A table of sheets that contain sulfur: layer spacing and mean nearest-neighbour distance

For each of 14 sheets that contain sulfur, the table gives the layer spacing and mean nearest-neighbour distance, computed with PBE+D3(BJ) using the VASP code.

```
crystal	form	layer spacing (Å)	mean nearest-neighbour distance (Å)
BeSiCS	turned 180°, S over S	6.074	1.89
Mg2SiSe6S	3 layers	6.607	2.33
Al2SeS	4 layers	7.928	2.38
NbMoS4	2 layers	5.966	2.42
MoSeS	4 layers	6.159	2.45
WSeS	5 layers	6.200	2.45
Pt2Se3S	2 layers	9.723	2.46
Hf4TiS10	2 layers	5.742	2.50
AuSbS2	2 layers	3.803	2.50
Ta2SiS2	parallel, S over Ta	8.738	2.50
InS	parallel, S over a hollow	8.066	2.53
HfS2	parallel, S over Hf	5.931	2.54
HfSnTe2S2	2 layers	6.406	2.66
BiSbTe2S	turned 180°, Te over Sb	9.890	2.96
```

- The layer spacing spans the range from 3.803 Å for AuSbS2 to 9.890 Å for BiSbTe2S.
- In this table, the layer spacing does not rise or fall in any consistent way with the mean nearest-neighbour distance.
- Although MoSeS and Pt2Se3S barely differ in mean nearest-neighbour distance (2.45 Å and 2.46 Å), their layer spacing is clearly different (6.159 Å and 9.723 Å).